## Exercise: surface energy and mean nearest-neighbour distance for a set of films with (110) faces

The surface energy and mean nearest-neighbour distance of 12 films with (110) faces appear in the table that follows. They come from calculations with PBE, carried out in the unnamed plane-wave code.

| crystal | crystal structure | film | surface energy (J/m²) | mean nearest-neighbour distance (Å) |
|---|---|---|---|---|
| InAuSn(110) | C2/m | 10.7 Å | 0.510 | 2.80 |
| LiZnP(110) | half-Heusler | 14.2 Å | 0.587 | 2.45 |
| TiAlCu2(110) | P4mm | 4.1 Å | 1.437 | 2.50 |
| NbN(110) | zinc blende | 16.8 Å | 0.331 | 2.02 |
| ZnPb(110) | CsCl type | 7.8 Å | 0.306 | 3.13 |
| MgO(110) | rock salt | 9.0 Å | 2.130 | 2.05 |
| FeCo3B2(110) | Fmm2 | 5.5 Å | 2.588 | 2.04 |
| TiAl(110) | P4/mmm | 8.0 Å | 1.658 | 2.78 |
| Al2CoRu(110) | Heusler | 10.4 Å | 2.258 | 2.52 |
| TiNbRu2(110) | P4/mmm | 4.3 Å | 2.139 | 2.57 |
| MgZnCd2S2O2(110) | Amm2 | 3.5 Å | 0.454 | 2.03 |
| Mo(110) | bcc | 6.7 Å | 2.941 | 2.67 |

No crystal in the table exceeds the mean nearest-neighbour distance of ZnPb(110), which is 3.13 Å, and none falls below that of NbN(110), which is 2.02 Å. No clear tendency links the surface energies to the mean nearest-neighbour distances of these crystals.